# Computed formation energies of selected crystals of space group P3m1

The table lists the formation energies of 14 crystals of space group P3m1, calculated with PBEsol in GPAW 26.7.0. The mean atomic mass is not a calculated result. It follows from the formula.

\begin{tabular}{lrr}
\hline
crystal & formation energy (eV/atom) & mean atomic mass (u) \\
\hline
Cu3TeSe2 & -0.07 & 79.36 \\
Al2Pt4P3I3 & -0.36 & 108.99 \\
Ti3Mo3Si2C4 & -0.54 & 44.64 \\
Zn4S3O & -0.89 & 46.71 \\
Si4Ge5Sn2C & 0.33 & 60.41 \\
AlInP2 & -0.37 & 50.94 \\
AgSbTeO & -0.13 & 93.31 \\
InAgAu2 & -0.01 & 154.16 \\
Tl2Pt4P3I3 & -0.27 & 138.56 \\
Zn3Hg3Te5Se & -0.28 & 126.24 \\
HgPb2Te2S & -0.17 & 150.38 \\
MnFeNi & 0.02 & 56.49 \\
CdHg2Te2S & -0.24 & 133.47 \\
Si7Sn5 & 0.15 & 65.85 \\
\hline
\end{tabular}

Si4Ge5Sn2C has the highest formation energy in the table (0.33 eV/atom), and Zn4S3O has the lowest formation energy (-0.89 eV/atom). Sorting by the formation energy gives no recognizable order in the mean atomic mass. The 3 crystals that contain sulfur have a mean formation energy of -0.43 eV/atom, the others one of -0.14 eV/atom.

Calculations of this kind say nothing about synthesis. Some of the crystals listed exist only on paper.